### Properties of thorium vacancies: maximum shift of a host atom, outward shift of the neighbours and density of states near the Fermi level

This table contains maximum shift of a host atom, outward shift of the neighbours and density of states near the Fermi level of 9 thorium vacancies, computed at the r2SCAN level with the unnamed plane-wave code.

| crystal | crystal structure | defect | max. shift of a host atom (Å) | mean outward shift of neighbours (Å) | DOS within 0.4 eV of the Fermi level (states/eV per atom) |
|---|---|---|---|---|---|
| ThNi2 | cubic Laves | Th vacancy, cell of 23 atoms | 0.63 | -0.09 | 0.7 |
| ThPt2 | cubic Laves | Th vacancy, cell of 23 atoms | 0.62 | -0.10 | 0.5 |
| ThRu3B2 | P6/mmm | Th vacancy, cell of 35 atoms | 0.56 | -0.04 | 0.6 |
| Th3Al2 | P4/mbm | Th vacancy (6-fold site), cell of 29 atoms | 0.44 | -0.37 | 1.1 |
| ThAlRh | P-62m | Th vacancy, cell of 26 atoms | 0.16 | -0.02 | 0.7 |
| ThSi | P6_3/mmc | Th vacancy, cell of 31 atoms | 0.15 | 0.10 | 0.8 |
| ThSiS | I4/mmm | Th vacancy, cell of 29 atoms | 0.14 | 0.05 | 0.3 |
| ThRu2Ge2 | I4/mmm | Th vacancy, cell of 24 atoms | 0.07 | 0.01 | 0.5 |
| Th2Ni17 | P6_3/mmc | Th vacancy (20-fold site), cell of 37 atoms | 0.06 | -0.02 | 1.1 |

Of the listed crystals, the Th vacancy in ThSi has the largest outward shift of the neighbours, at 0.10 Å, and the Th vacancy in Th3Al2 the smallest, at -0.37 Å. Crystals with a larger outward shift of the neighbours mostly have a smaller maximum shift of a host atom. One exception is given by the Th vacancy in ThSi and the Th vacancy in Th2Ni17, with values of outward shift of the neighbours of 0.10 Å and -0.02 Å and values of maximum shift of a host atom of 0.15 Å and 0.06 Å. Here the crystal with the larger outward shift of the neighbours, the Th vacancy in ThSi, has the larger maximum shift of a host atom.